**Calculated bulk modulus, shear modulus and lattice parameter b of crystals of space group P2/m that contain sulfur**

This table gives calculated bulk modulus, shear modulus and lattice parameter b for 6 crystals of space group P2/m that contain sulfur. The calculations used PBE+D3(BJ) and were run in the unnamed code.

```
crystal	bulk modulus (GPa)	shear modulus (GPa)	b (Å)
HfPtSe2S2	38	22	3.67
HfPtS4	41	25	3.59
ZrPtS4	41	25	3.61
TiPtSe2S2	42	24	3.55
TiPtS4	45	29	3.48
PtReS4	62	40	3.32
```

Among these crystals, HfPtSe2S2 shows the largest lattice parameter b (3.67 Å), while PtReS4 shows the smallest (3.32 Å). There is a general tendency for the bulk modulus to be lower when the lattice parameter b is larger. In the series TiPtS4 3.48 Å, ZrPtS4 3.61 Å, HfPtS4 3.59 Å, where one element is replaced by the next one down in the same group, the lattice parameter b does not change in a single direction.